Calculated volume per atom, density of states near the Fermi level and density for crystals that contain germanium

We calculated the volume per atom, density of states near the Fermi level and density of 8 crystals that contain germanium with r2SCAN, using VASP 6.6.1, and the results are collected in the table. Unlike the other columns, the mean atomic mass needs no calculation beyond the chemical formula.

| crystal | structure | volume per atom (Å³) | mean atomic mass (u) | DOS within 0.2 eV of the Fermi level (states/eV per atom) | density (g/cm³) |
|---|---|---|---|---|---|
| Ge3SnPb2 | I-4m2 | 30.99 | 125.17 | 0.1 | 6.706 |
| Pt2SiGe | Pmc2_1 | 15.79 | 122.72 | 0.2 | 12.903 |
| TaW2Si4Ge2 | Cm | 14.30 | 89.58 | 0.3 | 10.403 |
| Nb2GeAs | P6_3/mmc | 18.09 | 83.34 | 0.5 | 7.651 |
| VW2Si3Ge3 | I4mm | 14.00 | 80.09 | 0.3 | 9.501 |
| Pd2SiGe | P2_1/m | 15.49 | 78.39 | 0.3 | 8.403 |
| HfGeN2 | P4/mmm | 11.74 | 69.78 | 0.3 | 9.867 |
| CaGe2 | I4/mmm | 25.05 | 61.78 | 0.4 | 4.096 |

On the whole, crystals with a higher density have a smaller volume per atom, though there are exceptions. One exception is Pt2SiGe compared with VW2Si3Ge3. Although the density of Pt2SiGe is higher, at 12.903 g/cm³ against 9.501 g/cm³, its volume per atom of 15.79 Å³ is larger than the 14.00 Å³ of VW2Si3Ge3. One might expect Pt2SiGe to be less dense than VW2Si3Ge3, given its larger volume per atom. Its atoms, however, are heavier on average (122.72 u compared with 80.09 u), and because density is mean atomic mass over volume per atom, that is enough to make Pt2SiGe the denser crystal.